### Band gap and formation energy in a set of crystals that contain fluorine

This table covers 17 crystals that contain fluorine. For each crystal it gives the band gap and formation energy. The values come from calculations with PBE, run in GPAW.

```
crystal,structure,band gap (eV),formation energy (eV/atom)
CaPbF4,R-3m,4.596,-3.1096
MgPd2PtN3F3,Pm,0.000,-0.4400
SrCuF3,P2/m,2.363,-2.6226
CuPbPF,P4/mmm,0.000,-0.5851
BaCaCl2F2,Imma,5.528,-3.1900
ZnHgPt2F12,P-1,1.776,-1.5623
Ca3CdF8,Cmmm,5.061,-3.4693
ZrVF6,Fm-3m,1.231,-3.3085
Ba4H3Cl4F,I-42m,3.769,-2.0266
YAgF4,R-3m,2.376,-3.0382
CsPbF3,I4/mcm,3.043,-2.5074
CaMgF4,Cmcm,5.795,-3.6141
GaH2F,P4/mmm,0.000,-0.6422
Cs2AgF4,I4/mmm,0.000,-2.0788
K2NiF4,I4/mmm,1.705,-2.3347
Cu3Br4F2,I4/mmm,0.000,-0.7009
Na2WCl2F4,P4/mmm,0.000,-1.7000
```

In most cases, the crystal with the larger band gap has the lower formation energy. Ba4H3Cl4F and ZrVF6 go against this tendency. The band gap of Ba4H3Cl4F is larger, at 3.769 eV against 1.231 eV. Yet its formation energy is higher, at -2.0266 eV/atom against -3.3085 eV/atom. The tendency also fails for ZnHgPt2F12 and Cs2AgF4. Here ZnHgPt2F12 has a larger band gap (1.776 eV versus 0.000 eV). Its formation energy, however, is higher (-1.5623 eV/atom versus -2.0788 eV/atom). 4 crystals in the table contain calcium. Their mean formation energy is -3.3457 eV/atom. The mean for the other crystals is -1.8113 eV/atom. These results say nothing about whether each crystal can be made. Some are known only from calculations.